The table below lists the elastic constant C44, mean nearest-neighbour distance, minimum direct gap and effective hole mass of 14 crystals of space group P3m1, calculated with PBEsol in Quantum ESPRESSO.

| crystal | C44 (GPa) | mean nearest-neighbour distance (Å) | minimum direct gap (eV) | hole mass (mₑ) |
|---|---|---|---|---|
| SrMg2AsP | 45 | 2.726 | 1.854 | 0.29 |
| Mg3Te2S | 10 | 2.610 | 1.609 | 0.44 |
| ZnCd3TeSe3 | 14 | 2.588 | 0.455 | 0.17 |
| ZnBeHgTe3 | 19 | 2.565 | 0.474 | 0.15 |
| Mg3Se2S | 13 | 2.505 | 2.555 | 0.58 |
| Zn2TeSe | 21 | 2.489 | 0.450 | 0.20 |
| Zn3Te2S | 22 | 2.471 | 0.353 | 0.19 |
| Zn2HgS3 | 23 | 2.348 | 0.624 | 0.27 |
| Zn2BeS3 | 36 | 2.203 | 2.745 | 0.43 |
| AlBSbP | 42 | 2.153 | 1.140 | 0.28 |
| Be2HgS3 | 36 | 2.144 | 1.069 | 0.52 |
| SrAlGeH | 43 | 2.120 | 1.306 | 0.58 |
| Si3PbC4 | 104 | 1.912 | 1.165 | 0.59 |
| InB2N3 | 98 | 1.616 | 0.514 | 0.52 |

Of all entries, Si3PbC4 has the highest elastic constant C44, at 104 GPa, while Mg3Te2S has the lowest elastic constant C44, at 10 GPa. A larger mean nearest-neighbour distance mostly goes together with a lower elastic constant C44 in this table. Exceptions exist, such as SrMg2AsP compared with Zn3Te2S. The mean nearest-neighbour distance of SrMg2AsP (2.726 Å) is larger than that of Zn3Te2S (2.471 Å), but its elastic constant C44 (45 GPa) is higher than 22 GPa. A mean elastic constant C44 of 17 GPa is obtained for the 5 crystals that contain tellurium, compared with 49 GPa for the others.